# Calculated Young's modulus, Debye temperature and mean nearest-neighbour distance of crystals of space group Pmc2_1

Below are 10 crystals of space group Pmc2_1 with their Young's modulus, Debye temperature and mean nearest-neighbour distance. The values come from calculations with PET-OMat-S, run in UPET 0.3.1. Unlike the other values, the mean atomic mass follows directly from the formula.

```
crystal    mean atomic mass (u)  Young's modulus (GPa)  elastic Debye temperature (K)  mean nearest-neighbour distance (Å)
TiWO5                     44.53                   28.7                            208                                1.812
CuAgP2Se2                 65.22                   51.1                            233                                2.292
Al2SbAs                   62.66                   81.4                            318                                2.540
CoPdGe2                   77.65                  143.5                            339                                2.403
PdIrGe2                  110.97                  161.5                            306                                2.496
FeCoNi                    57.82                  167.3                            409                                2.482
PdIrSi2                   88.70                  208.5                            384                                2.426
NiIrSi2                   76.77                  214.2                            412                                2.344
CoPtSi2                   77.55                  215.6                            411                                2.317
PtIrSi2                  110.87                  221.2                            353                                2.423
```

Of these crystals, NiIrSi2 has the highest Debye temperature, at 412 K. TiWO5 has the lowest Debye temperature, at 208 K. Most pairs of crystals follow one pattern. The one with the higher Debye temperature also has the higher Young's modulus.

One exception is FeCoNi against PtIrSi2. FeCoNi has the higher Debye temperature (409 K against 353 K), but its Young's modulus is lower: 167.3 GPa against 221.2 GPa. The Debye temperature falls steadily in the series NiIrSi2 412 K, PdIrSi2 384 K, PtIrSi2 353 K, in which one element moves down its group. The 4 crystals that contain silicon have a mean Debye temperature of 390 K. The rest average 302 K.